# Calculated density of states near the Fermi level and distance to the site's neighbours of point defects in crystals that contain tin

The values below are density of states near the Fermi level and distance to the site's neighbours of 10 point defects in crystals that contain tin, computed with PBE as implemented in the unnamed plane-wave code.

```
crystal    crystal structure                                             defect  DOS within 0.4 eV of the Fermi level (states/eV per atom)  mean distance to neighbours (Å)
Ni2AgSn                 R-3m  12.5% Cu, +1.6% biaxial strain in the (111) plane                                                       0.60                            2.566
CuAu3Sn4               P-3m1                         As-doped, cell of 32 atoms                                                       0.37                            2.761
Na6ZnSn2                C2/m                                             25% Sb                                                       0.25                            2.649
GeSn2C                    Cm                         Al-doped, cell of 36 atoms                                                       0.12                            2.005
SnC                     P3m1                          O-doped, cell of 24 atoms                                                       0.13                            1.454
Cd2Ni3Sn2               C2/m                                             25% In                                                       0.63                            2.704
Zn3Sn                   Pmmn                                           8.33% Ga                                                       0.34                            2.882
Cd2SnSe3               P-3m1                         Sb-doped, cell of 24 atoms                                                       0.13                            2.933
Si5Ge3Sn6                 Cm                                           8.33% Sb                                                       0.16                            2.805
Si4GeSn3                  P2                                           12.5% Bi                                                       0.19                            2.790
```

Of all entries, Cd2Ni3Sn2 with 25% In has the highest density of states near the Fermi level, 0.63 states/eV per atom, and Al-doped GeSn2C the lowest, 0.12 states/eV per atom. No clear tendency links the distance to the site's neighbours of these crystals to their density of states near the Fermi level. The density of states near the Fermi level of As-doped CuAu3Sn4 is 0.37 states/eV per atom and that of Si5Ge3Sn6 with 8.33% Sb is 0.16 states/eV per atom, although their distance to the site's neighbours is nearly the same: 2.761 Å against 2.805 Å.